# Table of band gap and effective electron mass for crystals that contain carbon

The values in the table are computed ones: the band gap and effective electron mass of 7 crystals that contain carbon, from EV93 runs in VASP 6.6.1. Before these calculations, the structures had already been relaxed with HSE06+D3. We list the mean atomic mass as well, but it is fixed by the formula and not computed in these runs.

| crystal | band gap (eV) | electron mass (mₑ) | mean atomic mass (u) |
|---|---|---|---|
| AgC2N3 (Cmcm) | 3.498 | 0.5 | 29.0 |
| CuAgC4N6 (Amm2) | 2.895 | 0.5 | 25.3 |
| CuAgC4N6 (C2/m) | 2.893 | 0.5 | 25.3 |
| CuC2N3 (Cmcm) | 2.717 | 0.5 | 21.6 |
| H4SeCN2 (Pmc2_1) | 3.067 | 2.6 | 15.4 |
| CO2 (Cmce) | 6.982 | 0.7 | 14.7 |
| H4C8N (P-1) | 1.608 | 2.7 | 8.8 |

CO2 has the largest band gap in the table, at 6.982 eV, and H4C8N has the smallest band gap, at 1.608 eV. Taken side by side, the mean atomic mass and the band gap of these crystals scatter without a clear pattern. Whether a given crystal can be made is outside what these calculations reveal, and a few of those listed exist only on paper.